Here we look at 6 crystals that contain antimony. For each one, the table gives the elastic constant C33 and maximum zone-centre phonon frequency without LO shift, calculated with r2SCAN+D3(BJ) using VASP 6.6.1.

```
crystal             C33 (GPa)  max. phonon at Γ, no LO shift (cm⁻¹)
BiSb7 (R3m)              40.4                                156.71
AlGaInSb3 (P3m1)        103.9                                322.06
BiSbS3 (R3m)             37.8                                281.74
BiSbTe3 (R3m)            33.7                                164.93
BiSbSe3 (R3m)            37.4                                199.76
Al3GaSb2P2 (P-4m2)      106.6                                410.39
```

- The elastic constant C33 spans a range from 33.7 GPa for BiSbTe3 up to 106.6 GPa for Al3GaSb2P2. These are the lowest and highest values in the table.
- Comparing any two crystals in the table, the one with the higher maximum zone-centre phonon frequency without LO shift will usually have the higher elastic constant C33 too. This is a general pattern rather than a rule without exceptions.
- One exception is given by BiSbSe3 and BiSb7, with values of maximum zone-centre phonon frequency without LO shift of 199.76 cm⁻¹ and 156.71 cm⁻¹ and values of elastic constant C33 of 37.4 GPa and 40.4 GPa. Here the crystal with the higher maximum zone-centre phonon frequency without LO shift, BiSbSe3, has the lower elastic constant C33.
- A simple series shows a clear trend. In BiSbS3 37.8 GPa, BiSbSe3 37.4 GPa, BiSbTe3 33.7 GPa, one element is replaced by the next one down its group, and each replacement lowers the elastic constant C33.